## Table of outward shift of the neighbours, maximum gap near the Fermi level and defect formation energy for point defects in crystals that contain sulfur

This table holds calculated outward shift of the neighbours, maximum gap near the Fermi level and defect formation energy for 16 point defects in crystals that contain sulfur. The method is r2SCAN+D3(BJ), the program VASP 6.6.1.

```
crystal    crystal structure                                             defect  mean outward shift of neighbours (Å)  max. gap near the Fermi level (eV)  defect formation energy (eV)
HfSnS4                  P3m1                       Sn vacancy, cell of 23 atoms                                 -0.25                                 1.0                           4.2
BiSBr                   Pnma                        S vacancy, cell of 23 atoms                                 -0.18                                 1.8                           1.8
Hf3Se5S                 P3m1   S-on-Se antisite (site 3 of 5), cell of 36 atoms                                 -0.03                                 0.8                          -0.5
ZrSeS                   P3m1                 S-on-Se antisite, cell of 27 atoms                                 -0.02                                 1.0                          -0.4
Sn4SeS7                   Cm  Se-on-Sn antisite (site 3 of 4), cell of 24 atoms                                 -0.02                                 1.3                           2.7
WMo3S8                  Pmm2   W-on-Mo antisite (site 1 of 3), cell of 24 atoms                                  0.00                                 1.0                           0.2
Ga3InS4                 P3m1         Ga vacancy (site 2 of 3), cell of 31 atoms                                  0.00                                 1.0                           3.7
Sn2SeS3                   Cm         Se vacancy (site 2 of 2), cell of 23 atoms                                  0.01                                 0.8                           1.8
Mo4Se5S3                P3m1          S vacancy (site 3 of 3), cell of 35 atoms                                  0.02                                 0.3                           3.5
WS2                 P6_3/mmc                  S-on-W antisite, cell of 24 atoms                                  0.02                                 0.4                           7.6
In4Se3S                 P3m1                 Se-on-S antisite, cell of 32 atoms                                  0.04                                 0.9                           0.1
HfPtSe2S2                 Pm                 S-on-Pt antisite, cell of 24 atoms                                  0.04                                 0.8                           2.3
W2SeS3                  P3m1   Se-on-W antisite (next to 6 S), cell of 24 atoms                                  0.08                                 0.5                           6.3
GeSnSe3S                P3m1                Sn-on-Ge antisite, cell of 24 atoms                                  0.09                                 0.4                          -0.7
PtSnSe2S2               P3m1                Se-on-Pt antisite, cell of 24 atoms                                  0.14                                 0.3                           2.1
Al4Se3S                   Cm                 Al-on-S antisite, cell of 32 atoms                                  0.38                                 0.4                           5.0
```

The outward shift of the neighbours is largest for the Al-on-S antisite in Al4Se3S and smallest for the Sn vacancy in HfSnS4, at 0.38 Å and -0.25 Å. The maximum gap near the Fermi level mostly falls as the outward shift of the neighbours rises: a larger outward shift of the neighbours tends to mean a smaller maximum gap near the Fermi level. Compare the W-on-Mo antisite in WMo3S8 with the S-on-Se antisite in Hf3Se5S: outward shift of the neighbours 0.00 Å against -0.03 Å, maximum gap near the Fermi level 1.0 eV against 0.8 eV. The outward shift of the neighbours of the W-on-Mo antisite in WMo3S8 is larger, and still its maximum gap near the Fermi level is larger. Defect energies are for neutral defects, with atoms exchanged with the pure elements.